**Defect formation energy and maximum shift of a host atom of point defects in crystals that contain oxygen**

Below are 7 point defects in crystals that contain oxygen. For each one the table gives the defect formation energy and maximum shift of a host atom, as calculated with SevenNet-l3i5 in SevenNet.

| crystal | crystal structure | defect | defect formation energy (eV) | max. shift of a host atom (Å) |
|---|---|---|---|---|
| ZrHfTi2O8 | C222 | Ti vacancy, cell of 35 atoms | 12.03 | 0.9 |
| AlGaO3 | R3c | Al vacancy, cell of 39 atoms | 11.65 | 0.2 |
| BaTiO3 | P4mm | Ba vacancy, cell of 29 atoms | 8.46 | 0.1 |
| KPd2O3 | R-3m | K vacancy, cell of 23 atoms | 3.06 | 0.1 |
| BaSrMgTeO6 | F-43m | Mg interstitial, cell of 41 atoms | 2.60 | 1.0 |
| SiO2 | C2/c | Li interstitial, cell of 25 atoms | 1.72 | 0.2 |
| OsO2 | rutile | Os vacancy, cell of 23 atoms | -1.87 | 0.3 |

Knowing the defect formation energy of a crystal in this set tells you little about its maximum shift of a host atom. For defect formation energy, the extremes are the Ti vacancy in ZrHfTi2O8 (12.03 eV), with the highest value, and the Os vacancy in OsO2 (-1.87 eV), with the lowest value.